# Computed density of states near the Fermi level and degree of spin polarisation near the Fermi level in crystals that contain nickel

Here you find 15 crystals that contain nickel with their density of states near the Fermi level and degree of spin polarisation near the Fermi level, all calculated with LAK using VASP. The crystal structures come from an earlier relaxation with PBEsol.

| crystal | structure | DOS within 0.2 eV of the Fermi level (states/eV per atom) | degree of spin polarisation (%) |
|---|---|---|---|
| NaNiTe2 | C2/c | 0.340 | 26 |
| LaScNiO4 | I4mm | 0.103 | 19 |
| DyFeNi4 | P-6m2 | 1.411 | 79 |
| NiCuCl4 | Cmmm | 0.637 | 50 |
| FeCoNiPd | Pmmm | 0.388 | 34 |
| Fe3Ni | R-3m | 0.490 | 54 |
| MnFe3NiPt | Pm | 0.620 | 61 |
| Ni6PdPt | P4/mmm | 1.104 | 74 |
| Hf2CoNi3Si4 | C222 | 0.393 | 2 |
| Co3NiCu3Hg | P-6m2 | 0.723 | 59 |
| Co3Ni3Pt2 | P4mm | 0.791 | 68 |
| Fe7Ni | P-6m2 | 0.880 | 75 |
| Fe2Ni3Pd3 | Pm | 0.650 | 62 |
| Fe2Co3Ni3 | P4mm | 0.531 | 56 |
| Ni2Pt | P-3m1 | 1.047 | 72 |

No crystal in the table has a degree of spin polarisation near the Fermi level above that of DyFeNi4 (79 %) or below that of Hf2CoNi3Si4 (2 %). I see a tendency for density of states near the Fermi level and degree of spin polarisation near the Fermi level to go up together, with some exceptions.

Among the exceptions I count NiCuCl4 and Fe2Co3Ni3. Here the crystal with the higher density of states near the Fermi level, NiCuCl4 (0.637 states/eV per atom against 0.531 states/eV per atom), has the lower degree of spin polarisation near the Fermi level (50 % against 56 %). Compare FeCoNiPd and Hf2CoNi3Si4: almost equal in density of states near the Fermi level, at 0.388 states/eV per atom and 0.393 states/eV per atom, yet far apart in degree of spin polarisation near the Fermi level, at 34 % and 2 %.

Calculations of this kind do not tell us whether all of these crystals can be made, and some of them exist only on paper.